For 12 crystals that contain oxygen, the density, formation energy, minimum direct gap and mean nearest-neighbour distance were calculated with revTPSS, using VASP, and are given below. Whether every crystal listed can actually be made was not shown by these calculations. Some exist only on paper.

```
crystal	density (g/cm³)	formation energy (eV/atom)	minimum direct gap (eV)	mean nearest-neighbour distance (Å)
LaLuO3 (P3m1)	8.4	-3.4914	4.459	2.2708
LaLuAl2O6 (Imm2)	7.5	-3.3733	4.357	1.9667
Rb2CdSe2O6 (R-3m)	4.6	-1.2630	4.146	2.0140
LaYAl2O6 (Imm2)	5.9	-3.3948	4.097	1.9875
Si3SnO8 (C2/m)	5.1	-2.4217	3.429	1.8113
InBO3 (R-3c)	5.4	-2.0319	3.248	1.5469
Sr2ScNbO6 (I4/m)	5.1	-3.0950	3.028	2.1430
Rb3NbO8 (I-42m)	3.8	-1.3520	2.960	1.8934
Mg4SiSnO8 (P3m1)	3.9	-2.4647	2.956	1.8734
Sr2NbAlO6 (Fm-3m)	5.4	-2.9942	2.861	2.0941
KLaTi2O6 (P4/mmm)	5.1	-3.0949	2.129	2.1090
Mg3SO2 (P-3m1)	3.2	-2.1709	0.504	2.2542
```

Where the density was higher, the formation energy was usually lower. The tendency did not hold for Rb2CdSe2O6 and Mg3SO2. Rb2CdSe2O6 had a density of 4.6 g/cm³ and a formation energy of -1.2630 eV/atom, while Mg3SO2 had 3.2 g/cm³ and -2.1709 eV/atom, so the higher density came with the higher formation energy.

No crystal in the table had a formation energy above that of Rb2CdSe2O6, which was -1.2630 eV/atom, or below that of LaLuO3, which was -3.4914 eV/atom. Averaged over the 4 crystals that contain lanthanum, the formation energy was -3.3386 eV/atom. For the rest it was -2.2242 eV/atom.